Sheets that contain bismuth compared by mean nearest-neighbour distance and layer spacing

For 9 sheets that contain bismuth, the mean nearest-neighbour distance and layer spacing shown below come from calculations with PBE+D3(BJ), run in GPAW 26.7.0.

```
crystal	form	mean nearest-neighbour distance (Å)	layer spacing (Å)
BiSbTe2Se	parallel, Te over Se	3.0083	9.896
Bi2Te2S	2 layers	3.0062	9.839
BiSb3Te4Se2	2 layers	2.9792	9.876
PdBi2	2 layers	2.9647	6.501
Bi4Te3Se3	2 layers	2.9602	9.864
BiSbTeSe2	parallel, Se over Te	2.8997	9.641
BiSb3Te3S3	2 layers	2.8431	9.648
InBiPBr	turned 180°, Bi over P	2.8360	8.001
TaBiSe4	2 layers	2.6281	6.229
```

By and large, the larger the mean nearest-neighbour distance, the larger the layer spacing. The tendency has exceptions, among them PdBi2 and BiSb3Te3S3. Although the mean nearest-neighbour distance of PdBi2 is larger, at 2.9647 Å against 2.8431 Å, its layer spacing is smaller: 6.501 Å against 9.648 Å.